**Minimum direct gap, bulk modulus and Poisson's ratio of crystals with the rock-salt structure**

The table below lists the minimum direct gap, bulk modulus and Poisson's ratio of 16 crystals with the rock-salt structure, all calculated with PBE in Quantum ESPRESSO.

\begin{tabular}{lrrr}
\hline
crystal & minimum direct gap (eV) & bulk modulus (GPa) & Poisson's ratio \\
\hline
TlBr & 2.28 & 17 & 0.3278 \\
NaBr & 4.06 & 19 & 0.2572 \\
LiI & 4.26 & 20 & 0.2405 \\
NaCl & 4.98 & 24 & 0.2497 \\
RbF & 5.58 & 25 & 0.2737 \\
LiBr & 4.92 & 26 & 0.2419 \\
LiCl & 6.26 & 32 & 0.2362 \\
SrTe & 2.51 & 32 & 0.2406 \\
MgTe & 2.09 & 46 & 0.2254 \\
SrS & 2.99 & 49 & 0.2277 \\
CaS & 3.18 & 57 & 0.2197 \\
LiF & 8.91 & 67 & 0.2182 \\
BaO & 2.14 & 70 & 0.2833 \\
YN & 0.61 & 160 & 0.1972 \\
GaN & 2.40 & 212 & 0.2281 \\
AlN & 5.33 & 251 & 0.1685 \\
\hline
\end{tabular}

Minimum direct gap runs from 0.61 eV for YN up to 8.91 eV for LiF. No obvious pattern links the minimum direct gap of these crystals to their bulk modulus. LiF 8.91 eV, LiCl 6.26 eV, LiBr 4.92 eV, LiI 4.26 eV: here one element moves down its group whilst the others stay fixed, and each step brings a fall in minimum direct gap.